The table lists the lattice parameter a, maximum zone-centre phonon frequency without LO shift, transverse speed of sound and Poisson's ratio of 9 crystals with the half-Heusler structure that contain tin, calculated with PBEsol in the unnamed plane-wave code.

| crystal | a (Å) | max. phonon at Γ, no LO shift (cm⁻¹) | transverse speed of sound (km/s) | Poisson's ratio |
|---|---|---|---|---|
| ThPtSn | 6.737 | 143.3 | 1.96 | 0.332 |
| MgZnSn | 6.360 | 199.6 | 2.16 | 0.302 |
| InCuSn | 6.319 | 148.4 | 1.79 | 0.345 |
| MgAgSn | 6.447 | 197.2 | 1.98 | 0.331 |
| InNiSn | 6.139 | 180.0 | 2.28 | 0.299 |
| InAuSn | 6.601 | 115.3 | 1.31 | 0.395 |
| ThNiSn | 6.498 | 155.0 | 2.30 | 0.294 |
| ThPdSn | 6.712 | 139.9 | 2.11 | 0.321 |
| CuAgSn | 6.075 | 188.9 | 1.66 | 0.384 |

Sorted by Poisson's ratio, the crystals fall in exactly the reverse of their order by transverse speed of sound, without exception.